**Surface energy, work function and density of states near the Fermi level for a set of films with (11-20) faces**

Table contents: surface energy, work function and density of states near the Fermi level of 12 films with (11-20) faces, from PBEsol calculations performed with GPAW.

| crystal | crystal structure | film | surface energy (J/m²) | work function (eV) | DOS within 0.2 eV of the Fermi level (states/eV per atom) |
|---|---|---|---|---|---|
| ScTaC2(11-20) | R-3m | 6.3 Å | 3.31 | 3.5 | 0.2 |
| CdSn2As2(11-20) | R-3m | 8.1 Å | 0.59 | 4.6 | 0.3 |
| TlAuP2(11-20) | R3m | 6.1 Å | 0.29 | 4.7 | 0.4 |
| AlCu(11-20) | WC type | 4.1 Å | 1.43 | 4.4 | 0.4 |
| MoB2(11-20) | R-3m | 7.5 Å | 3.40 | 4.9 | 0.4 |
| AlAuSn2(11-20) | P-3m1 | 6.8 Å | 0.71 | 4.4 | 0.5 |
| Zr2SnC(11-20) | P6_3/mmc | 8.4 Å | 2.13 | 3.5 | 0.5 |
| TaNbP2(11-20) | P-6m2 | 6.6 Å | 2.70 | 4.2 | 0.6 |
| CaIn2(11-20) | P6_3/mmc | 9.7 Å | 0.90 | 4.0 | 0.6 |
| CdSnSb2(11-20) | P3m1 | 6.9 Å | 0.38 | 4.9 | 0.7 |
| FeNi(11-20) | R-3m | 6.2 Å | 2.63 | 4.4 | 1.0 |
| VAl(11-20) | WC type | 5.5 Å | 2.08 | 4.1 | 1.1 |

Among the listed crystals, density of states near the Fermi level is highest for VAl(11-20) (1.1 states/eV per atom) and lowest for ScTaC2(11-20) (0.2 states/eV per atom). No correlation between work function and density of states near the Fermi level can be identified from these values.